We calculated the Poisson's ratio and transverse speed of sound for 16 crystals of four elements with CHGNet 0.3.0 in the chgnet package, and the results are listed below. You do not need a calculation for the mean atomic mass: it comes straight from the formula.

| crystal | structure | Poisson's ratio | transverse speed of sound (km/s) | mean atomic mass (u) |
|---|---|---|---|---|
| Na2FeCoF6 | C2/m | 0.40 | 1.53 | 27.47 |
| ZnCdNi4O8 | I-4m2 | 0.38 | 2.15 | 38.61 |
| Sc2TiBiO6 | R3 | 0.37 | 2.44 | 44.28 |
| Ti3GeS4O | P-6m2 | 0.37 | 2.42 | 40.05 |
| Ba2NbBiO6 | P4/mmm | 0.36 | 2.31 | 67.25 |
| Li2TiCoO4 | C2/m | 0.35 | 2.60 | 23.08 |
| AlFe2BiO6 | R3 | 0.35 | 2.61 | 44.36 |
| HfTi2VO8 | Pmmm | 0.35 | 3.61 | 37.76 |
| LiFeAsO4 | Pnma | 0.34 | 2.25 | 28.81 |
| La2NiSnO6 | P2_1/c | 0.34 | 2.49 | 55.12 |
| TiAg2MoO6 | P4/mmm | 0.33 | 3.15 | 45.56 |
| Sr3Zr2HfO9 | P4/mmm | 0.31 | 3.43 | 51.19 |
| Sr3HfSn2O9 | P4/mmm | 0.30 | 3.33 | 54.85 |
| Sr3HfVO7 | I4mm | 0.30 | 3.15 | 50.36 |
| BaSrHf2O6 | P4/mmm | 0.28 | 3.21 | 67.79 |
| Sr2MnSnO6 | P4/mmm | 0.28 | 3.33 | 44.49 |

The crystals that contain strontium, 5 in all, have a mean Poisson's ratio of 0.29, while the other crystals have a mean of 0.36. Crystals with a higher transverse speed of sound mostly have a lower Poisson's ratio. Here is one case that does not fit: the transverse speed of sound is 3.61 km/s for HfTi2VO8 and 3.15 km/s for Sr3HfVO7, while the Poisson's ratio is 0.35 for HfTi2VO8 and 0.30 for Sr3HfVO7, so HfTi2VO8 has the higher Poisson's ratio of the two.